Values of band gap and lattice parameter a were computed with revPBE in SIESTA 5.4.2 for 10 crystals of space group Fm-3m that contain oxygen. They are listed below.

| crystal | band gap (eV) | a (Å) |
|---|---|---|
| Ba2CaOsO6 | 0.00 | 8.511 |
| Ba2TiPbO6 | 0.80 | 8.450 |
| Sr2HfSnO6 | 3.43 | 8.322 |
| Ba2HfTiO6 | 2.32 | 8.273 |
| Ca2HfSnO6 | 3.37 | 8.237 |
| Ba2NbRuO6 | 0.00 | 8.204 |
| ZrTiPb2O6 | 2.37 | 8.199 |
| Sr2TiSnO6 | 2.73 | 8.115 |
| Sr2TiTaO6 | 0.00 | 8.062 |
| LaYTi2O6 | 0.00 | 7.895 |

The largest lattice parameter a in the table is that of Ba2CaOsO6, 8.511 Å, and the smallest is that of LaYTi2O6, 7.895 Å. Comparing the lattice parameter a with the band gap for these crystals gives no clear relation. Ba2NbRuO6 and ZrTiPb2O6 have nearly the same lattice parameter a (8.204 Å and 8.199 Å) but clearly different band gaps (0.00 eV and 2.37 eV). It is known that revPBE usually gives band gaps below the measured ones.